# Gap between filled and empty levels and maximum atomic spin moment of point defects in crystals that contain niobium

Listed here are 12 point defects in crystals that contain niobium with their gap between filled and empty levels and maximum atomic spin moment, calculated with PBEsol in GPAW. The structures used here had been relaxed with PBE.

```json
[
  {"crystal": "Li2TaNbO6", "crystal structure": "R3", "defect": "As-doped, cell of 40 atoms", "gap between filled and empty levels (eV)": 0.54, "max. spin moment of an atom (μB)": 0.229},
  {"crystal": "TaNbO5", "crystal structure": "P2_1/m", "defect": "Ta vacancy, cell of 27 atoms", "gap between filled and empty levels (eV)": 0.00, "max. spin moment of an atom (μB)": 0.610},
  {"crystal": "Mg4NbAlO8", "crystal structure": "I-4", "defect": "H interstitial, cell of 29 atoms", "gap between filled and empty levels (eV)": 0.00, "max. spin moment of an atom (μB)": 0.564},
  {"crystal": "Li2NbBiO6", "crystal structure": "R-3", "defect": "16.7% P", "gap between filled and empty levels (eV)": 0.39, "max. spin moment of an atom (μB)": 0.273},
  {"crystal": "LiNbO3", "crystal structure": "R3c", "defect": "Li-on-Nb antisite, cell of 40 atoms", "gap between filled and empty levels (eV)": 0.00, "max. spin moment of an atom (μB)": 0.547},
  {"crystal": "Li16Nb2N8O", "crystal structure": "R-3", "defect": "F interstitial, cell of 28 atoms", "gap between filled and empty levels (eV)": 0.00, "max. spin moment of an atom (μB)": 0.054},
  {"crystal": "Ta3NbO10", "crystal structure": "Cm", "defect": "10% N", "gap between filled and empty levels (eV)": 0.00, "max. spin moment of an atom (μB)": 0.224},
  {"crystal": "Y2TaNbO8", "crystal structure": "C2", "defect": "6.25% N", "gap between filled and empty levels (eV)": 0.52, "max. spin moment of an atom (μB)": 0.239},
  {"crystal": "LaYNb2O8", "crystal structure": "C2", "defect": "Nb interstitial, cell of 25 atoms", "gap between filled and empty levels (eV)": 0.10, "max. spin moment of an atom (μB)": 0.326},
  {"crystal": "KNbF6", "crystal structure": "P4_2/mcm", "defect": "Mo-doped, cell of 32 atoms", "gap between filled and empty levels (eV)": 0.13, "max. spin moment of an atom (μB)": 0.811},
  {"crystal": "YNbSi2O8", "crystal structure": "I-4m2", "defect": "25% Ga", "gap between filled and empty levels (eV)": 0.00, "max. spin moment of an atom (μB)": 0.084},
  {"crystal": "Mg2NbAlO6", "crystal structure": "R3", "defect": "25% Au", "gap between filled and empty levels (eV)": 0.00, "max. spin moment of an atom (μB)": 0.449}
]
```

The maximum atomic spin moment shows no clear trend with the gap between filled and empty levels. The maximum atomic spin moment is largest for Mo-doped KNbF6 and smallest for the F interstitial in Li16Nb2N8O. The 3 crystals that contain yttrium have a mean maximum atomic spin moment of 0.216 μB. The others have a mean of 0.418 μB.